**Computed bulk modulus, Poisson's ratio and formation energy for a set of crystals that contain gallium**

In this example we consider 6 crystals that contain gallium. For each of them the bulk modulus, Poisson's ratio and formation energy were calculated at the r2SCAN level using VASP, and the results are collected in the following table.

| crystal | bulk modulus (GPa) | Poisson's ratio | formation energy (eV/atom) |
|---|---|---|---|
| Al3GaSbAs2P (Pm) | 72.1 | 0.2492 | -0.47 |
| ScGaO3 (R3c) | 194.7 | 0.3120 | -2.95 |
| GaBiTeO6 (P312) | 152.1 | 0.3041 | -1.54 |
| MgGaNi2 (Heusler) | 138.7 | 0.3515 | -0.33 |
| Sc3GaH12 (R-3m) | 27.9 | 0.2706 | -0.11 |
| GaIn2As3 (P3m1) | 59.9 | 0.2760 | -0.39 |

- Among these crystals, the formation energy is highest for Sc3GaH12 and lowest for ScGaO3, with values of -0.11 eV/atom and -2.95 eV/atom respectively.
- When we compare formation energy and bulk modulus, we find that they tend to move in opposite directions: a higher formation energy mostly goes with a lower bulk modulus.
- The tendency does not hold for every pair. Compare MgGaNi2 and Al3GaSbAs2P: MgGaNi2 has the higher formation energy (-0.33 eV/atom against -0.47 eV/atom), while its bulk modulus is higher (138.7 GPa against 72.1 GPa).